The table lists the mean nearest-neighbour distance, formation energy and density of 14 crystals of space group Cm that contain chlorine, calculated with PBE+D3(BJ) in VASP 6.6.1.

```
crystal,mean nearest-neighbour distance (Å),formation energy (eV/atom),density (g/cm³)
GaCuBr2Cl2,2.41,-0.7950,4.376
Cd3HgBr3Cl5,2.70,-1.0083,4.923
ZnFeAsCl,2.38,-0.0323,4.326
Ti2Br3Cl3,2.45,-1.5628,3.690
AsPN2Cl4,1.86,-0.3760,2.404
MgHgBr2Cl2,2.61,-1.2404,4.790
SbPN2Cl4,1.93,-0.3688,2.714
BiPN2Cl4,1.98,-0.2005,3.397
ZnCuAsCl,2.32,-0.1504,4.908
Cd3Br5Cl,2.74,-1.0850,5.008
CaMgBr2Cl2,2.61,-2.1170,3.024
TaMoAs2Cl2,2.48,-0.4219,7.431
NbBr2Cl2,2.44,-1.2550,4.019
ReMoP2Cl2,2.40,-0.1351,6.571
```

- The lowest formation energy belongs to CaMgBr2Cl2 (-2.1170 eV/atom), the highest formation energy to ZnFeAsCl (-0.0323 eV/atom).
- The formation energy and the mean nearest-neighbour distance tend to move in opposite directions: a higher formation energy usually comes with a smaller mean nearest-neighbour distance.
- Cd3HgBr3Cl5 runs against this tendency: its formation energy is higher than that of Ti2Br3Cl3 (-1.0083 eV/atom against -1.5628 eV/atom), yet its mean nearest-neighbour distance is larger (2.70 Å against 2.45 Å).